This table gives the mean nearest-neighbour distance, formation energy and density of 17 crystals of space group P3m1. The values are results of calculations with SevenNet-l3i5+D3(BJ) in SevenNet.

| crystal | mean nearest-neighbour distance (Å) | formation energy (eV/atom) | density (g/cm³) |
|---|---|---|---|
| SiC | 1.88 | -0.32 | 3.2 |
| Si5GeC6 | 1.89 | -0.19 | 3.7 |
| Si5SnC6 | 1.90 | -0.05 | 4.1 |
| LuAlO3 | 1.94 | -3.19 | 7.2 |
| Ga2InN3 | 1.98 | -0.35 | 6.3 |
| BaSr4Ta2Nb2O15 | 2.08 | -3.02 | 6.4 |
| Ba2Sr3Ta2Nb2O15 | 2.08 | -3.01 | 6.6 |
| LuYO3 | 2.24 | -3.65 | 7.9 |
| LaAgSO | 2.41 | -1.79 | 5.7 |
| LaAgTeO | 2.44 | -1.53 | 6.4 |
| Al4TeSeS2 | 2.44 | -0.65 | 3.2 |
| ZrSnSeS3 | 2.59 | -1.00 | 4.6 |
| Sn4SeS7 | 2.59 | -0.51 | 4.6 |
| TiSnSe4 | 2.64 | -0.71 | 5.7 |
| HfSnSe3S | 2.65 | -0.94 | 6.4 |
| ZrSnSe3S | 2.67 | -0.92 | 5.4 |
| Sn2Se3S | 2.68 | -0.41 | 5.5 |

The formation energy reaches its maximum for Si5SnC6 and its minimum for LuYO3. The two values are -0.05 eV/atom and -3.65 eV/atom. The density and the formation energy tend to move in opposite directions. Where the density is higher, the formation energy is mostly lower. Compare Ga2InN3 and ZrSnSeS3. The density of Ga2InN3 is higher, at 6.3 g/cm³ against 4.6 g/cm³. Yet its formation energy is higher: -0.35 eV/atom against -1.00 eV/atom. Another exception appears when HfSnSe3S is compared with LaAgSO. HfSnSe3S has a higher density (6.4 g/cm³ against 5.7 g/cm³). Its formation energy is still higher (-0.94 eV/atom against -1.79 eV/atom). A similar density does not imply a similar formation energy. For Ga2InN3 the values are 6.3 g/cm³ and -0.35 eV/atom. For BaSr4Ta2Nb2O15 they are 6.4 g/cm³ and -3.02 eV/atom.